We calculate the mean nearest-neighbour distance and minimum direct gap of 9 crystals that contain zirconium with PBEsol, running Quantum ESPRESSO 7.5, and collect the results in this table. Unlike the other columns, the mean atomic mass follows from the formula rather than from the calculations.

| crystal | structure | mean nearest-neighbour distance (Å) | mean atomic mass (u) | minimum direct gap (eV) |
|---|---|---|---|---|
| SrZr2PbO6 | Cmmm | 2.19 | 57 | 3.1 |
| Zr3Hf2O10 | I4/mmm | 2.19 | 53 | 3.5 |
| Sr2ZrSnO6 | Fm-3m | 2.21 | 48 | 4.2 |
| ZrSiO4 | P2/c | 1.82 | 31 | 3.8 |
| SrZrN2 | R-3m | 2.35 | 52 | 0.7 |
| BaZrS3 | Pnma | 2.64 | 65 | 0.9 |
| Li2ZrSeO6 | R3 | 1.86 | 28 | 2.6 |
| ZrSnO3 | P4mm | 2.09 | 52 | 2.0 |
| ZrTiSn2O6 | Fm-3m | 2.13 | 47 | 1.7 |

The mean nearest-neighbour distance ranges from 1.82 Å for ZrSiO4 to 2.64 Å for BaZrS3. Crystals with a higher mean atomic mass mostly have a larger mean nearest-neighbour distance as well. SrZr2PbO6 breaks the pattern relative to SrZrN2. Its mean atomic mass is higher (57 u against 52 u), while its mean nearest-neighbour distance is smaller (2.19 Å against 2.35 Å).